Below are the ionisation energy, band gap and electron affinity of 12 films with (11-20) faces. They come from HSE06 calculations in VASP. Before these calculations, all structures had been relaxed with PBEsol.

```
crystal,crystal structure,film,ionisation energy (eV),band gap (eV),electron affinity (eV)
NaSnN(11-20),P6_3mc,8.3 Å,3.8,1.2,2.7
YAlN2(11-20),R-3m,6.4 Å,3.9,2.3,1.6
KSn2AsBr2(11-20),P-6m2,8.3 Å,4.3,0.9,3.3
Sn2SbBr(11-20),P-6m2,4.3 Å,4.8,0.7,4.1
ScGaN2(11-20),P3m1,8.4 Å,5.0,2.9,2.1
Ga3SbAs2(11-20),P3m1,8.2 Å,5.2,1.4,3.7
CaMgTe2(11-20),P3m1,11.8 Å,5.8,3.2,2.6
CdTe(11-20),wurtzite,4.6 Å,6.0,3.1,3.0
AlBP2(11-20),R3m,3.5 Å,6.1,2.4,3.8
LiCuBrCl(11-20),P3m1,3.9 Å,6.3,4.1,2.2
CdZnS2(11-20),R3m,9.8 Å,6.7,3.1,3.6
BN(11-20),wurtzite,5.1 Å,7.5,5.4,2.1
```

In most cases, a higher ionisation energy goes with a larger band gap. Compare Sn2SbBr(11-20) with NaSnN(11-20). The ionisation energy of Sn2SbBr(11-20) is higher, at 4.8 eV against 3.8 eV. But its band gap is smaller, at 0.7 eV against 1.2 eV. AlBP2(11-20) and CaMgTe2(11-20) form another counterexample. The ionisation energy of AlBP2(11-20) is higher (6.1 eV against 5.8 eV), while its band gap is smaller (2.4 eV against 3.2 eV). BN(11-20) has the highest ionisation energy, 7.5 eV. NaSnN(11-20) has the lowest ionisation energy, 3.8 eV. The 3 crystals that contain tin have a mean ionisation energy of 4.3 eV. The others have a mean of 5.8 eV.